# Lead-doped crystals: substitution energy, change in volume per atom and density of states near the Fermi level

Using VASP and PBE, the substitution energy, change in volume per atom and density of states near the Fermi level were calculated for 11 lead-doped crystals. The results are tabulated below.

\begin{tabular}{lrrrrr}
\hline
crystal & crystal structure & defect & substitution energy (eV) & change in volume (\%) & DOS within 0.4 eV of the Fermi level (states/eV per atom) \\
\hline
Na3InO2 & Pmmm & Pb-doped, cell of 24 atoms & 0.0 & 0.965 & 0.238 \\
NiSb2 & Pnnm & Pb-doped, cell of 24 atoms & 0.4 & 0.675 & 0.444 \\
TaP & WC type & Pb-doped, cell of 36 atoms & 5.7 & 2.365 & 0.295 \\
Li2PtSb & F-43m & Pb-doped, cell of 32 atoms & 0.8 & 0.998 & 0.304 \\
CaAl2InAs & P3m1 & Pb-doped, cell of 30 atoms & 0.5 & 2.587 & 0.396 \\
FePt2MoSn2 & R3m & Pb-doped, cell of 24 atoms & 3.5 & 4.619 & 0.915 \\
Ti2SnC & P6\_3/mmc & Pb-doped, cell of 32 atoms & 0.7 & 0.583 & 0.489 \\
ZnAl & R-3m & Pb-doped, cell of 32 atoms & 1.2 & 4.546 & 0.324 \\
SiSn & P3m1 & Pb-doped, cell of 24 atoms & 0.5 & 0.661 & 0.190 \\
ZrSnTe & P4/nmm & Pb-doped, cell of 24 atoms & 2.2 & 3.270 & 0.272 \\
TaNb2CN2 & P3m1 & Pb-doped, cell of 24 atoms & 6.3 & 3.368 & 0.367 \\
\hline
\end{tabular}

The highest substitution energy in the table belongs to Pb-doped TaNb2CN2 (6.3 eV), and the lowest to Pb-doped Na3InO2 (0.0 eV). There is a general tendency for the substitution energy to increase along with the change in volume per atom, with some departures from it. One departure concerns Pb-doped Na3InO2 and Pb-doped Ti2SnC. The change in volume per atom is 0.965 % for Pb-doped Na3InO2 and 0.583 % for Pb-doped Ti2SnC, while the substitution energy is 0.0 eV and 0.7 eV respectively, so the substitution energy of Pb-doped Na3InO2 is lower despite the larger change in volume per atom. The defect energies are for neutral defects, with atoms exchanged with the pure elements.